Computed Young's moduli for a set of crystals of space group R3 that contain nitrogen

Table 1 gives calculated values of Young's moduli for 13 crystals of space group R3 that contain nitrogen. The calculations used PET-OMAD-S and were run in UPET 0.3.1. Unlike the other columns, the mean atomic mass comes from the formula alone.

```
crystal      Young's modulus (GPa)  mean atomic mass (u)
SrHfC3N6                     48.83                 35.11
AlGa7As6N2                  115.53                 62.04
Mg2Ge2N3Cl3                  85.83                 34.22
Y2Sc3GaN6                   155.71                 38.87
Zr6CN3                      271.25                 60.14
Pt4As7N                     181.48                109.90
Si3Ge3N8                    296.11                 29.59
Zr6PC2N                     219.58                 61.63
Ge3Sn3N8                    137.08                 49.01
Si3Sn3N8                    185.44                 39.46
Sc3Al2GaN6                  169.26                 28.55
Al2Ga3InN6                  240.95                 38.50
Zn2Ge2N3Cl3                  91.46                 42.44
```

Of the crystals listed, Si3Ge3N8 has the highest Young's modulus, at 296.11 GPa. The lowest Young's modulus belongs to SrHfC3N6, at 48.83 GPa. Knowing the mean atomic mass of a crystal in this table says little about its Young's modulus. AlGa7As6N2 and Zr6PC2N have nearly the same mean atomic mass, 62.04 u and 61.63 u. Their Young's moduli differ clearly, at 115.53 GPa and 219.58 GPa.